The table lists the density, volume per atom and formation energy of 8 crystals that contain zinc, calculated with MACE-MPA-0 in MACE. The mean atomic mass is not a calculated result but follows directly from the chemical formula.

```
crystal	mean atomic mass (u)	density (g/cm³)	volume per atom (Å³)	formation energy (eV/atom)
ZnHgO2 (P3m1)	74	8.2	15.138	-0.88
Zn3Sb2O8 (P2_1/c)	44	5.1	14.212	-1.44
Mg7ZnS8 (P3m1)	31	2.2	22.798	-1.35
MgZn7O8 (Amm2)	38	5.1	12.395	-1.72
Mg3Zn2Cd3O8 (Pmm2)	42	6.1	11.321	-1.80
ZnNiSe2 (R-3m)	71	6.7	17.567	-0.25
Mg2ZnGeO4 (P2/m)	31	4.8	10.873	-1.89
ZnGa2O4 (R3m)	38	5.7	11.118	-1.83
```

Crystals with a larger volume per atom tend to have a higher formation energy as well. The trend does not hold for Mg7ZnS8 relative to ZnHgO2. The volume per atom is larger for Mg7ZnS8 (22.798 Å³) than for ZnHgO2 (15.138 Å³), while the formation energy is lower for Mg7ZnS8 (-1.35 eV/atom) than for ZnHgO2 (-0.88 eV/atom). No crystal in the table exceeds Mg7ZnS8 in volume per atom, at 22.798 Å³, and none falls below Mg2ZnGeO4, at 10.873 Å³.